Density of states near the Fermi level and formation energy of crystals of three elements

This exercise uses 9 crystals of three elements. Their density of states near the Fermi level and formation energy come from calculations with PBEsol in Quantum ESPRESSO 7.5. Unlike the other values, the mean atomic mass follows directly from the formula.

```
crystal	structure	mean atomic mass (u)	DOS within 0.2 eV of the Fermi level (states/eV per atom)	formation energy (eV/atom)
Ti4CN3	C2/m	31	0.36	-1.726
Ti2SiGe	Pmmm	49	0.58	-0.568
Nb2SiAs	P6_3/mmc	72	0.40	-0.510
CoNi2Si6	P-3m1	38	0.17	-0.509
CoRe2B2	P4/mbm	91	0.63	-0.298
ZrVNi4	C2/m	63	0.61	-0.293
Ti2Al5W	Pmm2	52	0.58	-0.272
LiAg5Sn2	Pm	98	0.26	-0.148
ScPb3B3	R3m	100	0.62	0.683
```

Of all the crystals, ScPb3B3 has the highest formation energy. It is 0.683 eV/atom. At the other end stands Ti4CN3, with −1.726 eV/atom. The mean atomic mass and the formation energy mostly rise together. A crystal with a higher mean atomic mass usually has a higher formation energy. Nb2SiAs has a higher mean atomic mass than Ti2Al5W (72 u against 52 u). Yet its formation energy is lower: −0.510 eV/atom against −0.272 eV/atom.